### Overview of the electron affinity, minimum direct gap and ionisation energy of films that contain germanium

Using VASP 6.6.1 with r2SCAN+D3(BJ), I obtained the electron affinity, minimum direct gap and ionisation energy of 6 films that contain germanium, listed in the table below. The crystal structures had been relaxed with PBE before these calculations.

```
crystal            crystal structure                     film  electron affinity (eV)  minimum direct gap (eV)  ionisation energy (eV)
GeO2(0001)                         –   10 Å, O at the surface                   4.859                    3.914                   8.705
GeSe2(110)                     I-42d                   12.9 Å                   4.697                    1.716                   6.402
Zn3Si2GeN6(10-10)               P31m                    4.7 Å                   4.547                    1.266                   5.802
Si2Ge2SnC(010)                    Cm                    3.7 Å                   4.090                    1.143                   5.018
Ge3N4(0001)                   P6_3/m                    7.8 Å                   5.154                    1.031                   6.185
Ge5Se4O6(0001)                     –  10 Å, Se at the surface                   5.412                    0.209                   5.583
```

As a rule, though with some exceptions, I find a higher ionisation energy for crystals whose minimum direct gap is larger. The tendency does not hold for Zn3Si2GeN6(10-10) and Ge3N4(0001). The minimum direct gap of Zn3Si2GeN6(10-10) is larger (1.266 eV, against 1.031 eV for Ge3N4(0001)). Its ionisation energy is lower (5.802 eV, against 6.185 eV).